Maximum atomic spin moment and maximum gap near the Fermi level: values for point defects in crystals that contain titanium

Listed here are 11 point defects in crystals that contain titanium with their maximum atomic spin moment and maximum gap near the Fermi level. The values were calculated with r2SCAN+D3(BJ), using the unnamed code. The calculations start from structures relaxed beforehand with r2SCAN.

```
crystal     crystal structure                                              defect  max. spin moment of an atom (μB)  max. gap near the Fermi level (eV)
SrTiO3                 I4/mcm                          As-doped, cell of 40 atoms                               0.4                                0.67
NaTi2BiO6                  R3                        Bi vacancy, cell of 39 atoms                               0.2                                1.61
Hf3Ti3N4O6               Amm2                           P-doped, cell of 48 atoms                               0.3                                0.71
Hf2TiVO8                   Cm  O vacancy (next to 2 Hf and 1 V), cell of 35 atoms                               1.1                                1.93
ZrTi3O8                  Cmmm          Ti vacancy (site 2 of 2), cell of 23 atoms                               1.2                                1.69
TiSiC2                     Cm                          As-doped, cell of 40 atoms                               0.1                                0.48
ZrHf2TiO8                 I-4                          Sc-doped, cell of 24 atoms                               0.1                                3.79
Zr2HfTiO8               I-42m                           V-doped, cell of 60 atoms                               0.9                                1.35
ZrTiP2Cl2                   –                   Ga-doped, sheet, cell of 36 atoms                               0.2                                1.19
ThTi2O6                  C2/c                    H interstitial, cell of 37 atoms                               0.3                                3.17
HfTi2VO8                   Pm           O vacancy (site 4 of 8), cell of 23 atoms                               1.3                                1.43
```

The maximum atomic spin moment and the maximum gap near the Fermi level show no clear relation in this table.